# Table of elemental crystals with density of states near the Fermi level and Fermi velocity

For 12 elemental crystals I calculated the density of states near the Fermi level and Fermi velocity with rSCAN, using Quantum ESPRESSO 7.5, and collected the results in the table below. The crystal structures were relaxed beforehand with r2SCAN, not with the method used for these values.

```
crystal        DOS within 0.2 eV of the Fermi level (states/eV per atom)  mean Fermi velocity (×10⁵ m/s)
Pd (P6_3/mmc)                                                      2.133                           2.366
Pt (P6_3/mmc)                                                      1.657                           3.576
La (fcc)                                                           1.700                           4.175
Hf (fcc)                                                           1.405                           4.592
W (fcc)                                                            1.292                           4.798
Cs (hcp)                                                           1.205                           5.655
Cs (bcc)                                                           1.228                           5.812
Nb (bcc)                                                           1.447                           5.839
Cs (fcc)                                                           1.203                           5.876
Ag (P6_3/mmc)                                                      0.264                          14.345
Ag (bcc)                                                           0.269                          14.529
Ag (fcc)                                                           0.257                          14.722
```

In this set, Ag (fcc) has the highest Fermi velocity, 14.722 ×10⁵ m/s, and Pd the lowest, 2.366 ×10⁵ m/s. On the whole, Fermi velocity and density of states near the Fermi level move in opposite directions here. Where the Fermi velocity is higher, the density of states near the Fermi level is usually lower. Compare Nb with W. Although Nb has the higher Fermi velocity, 5.839 ×10⁵ m/s against 4.798 ×10⁵ m/s, its density of states near the Fermi level of 1.447 states/eV per atom is higher than that of W, 1.292 states/eV per atom. Splitting the table helps here: 3 crystals contain silver, with a mean Fermi velocity of 14.532 ×10⁵ m/s, while the others average 4.743 ×10⁵ m/s.